The following table gives the mean nearest-neighbour distance and density of 12 crystals of space group Cmmm. The values are results of PBE calculations carried out in Quantum ESPRESSO. The column of mean atomic mass derives from the formula alone, not from the calculations.

| crystal | mean nearest-neighbour distance (Å) | mean atomic mass (u) | density (g/cm³) |
|---|---|---|---|
| HfSnSe4 | 2.67 | 102.18 | 6.2 |
| CuPt | 2.61 | 129.31 | 15.2 |
| HfSnS4 | 2.53 | 70.91 | 5.0 |
| ZrMoS4 | 2.43 | 52.57 | 4.1 |
| Sc3InN4 | 2.25 | 38.21 | 5.3 |
| Sc3AlN4 | 2.19 | 27.23 | 4.2 |
| Ba3Ti2SnO9 | 2.17 | 51.36 | 6.3 |
| HfSnO4 | 2.09 | 60.20 | 7.9 |
| MgPdF4 | 2.06 | 34.45 | 4.4 |
| ZrNb3O8 | 2.05 | 41.49 | 5.6 |
| NbMnO4 | 1.96 | 35.31 | 5.0 |
| NbAlO4 | 1.96 | 30.65 | 4.8 |

On the whole, the mean atomic mass is higher where the mean nearest-neighbour distance is larger. An exception is Sc3AlN4: its mean nearest-neighbour distance is larger than that of ZrNb3O8 (2.19 Å against 2.05 Å), yet its mean atomic mass is lower (27.23 u against 41.49 u). A further exception is Sc3InN4: its mean nearest-neighbour distance of 2.25 Å is larger than the 2.09 Å of HfSnO4, yet its mean atomic mass of 38.21 u is lower than the 60.20 u of HfSnO4.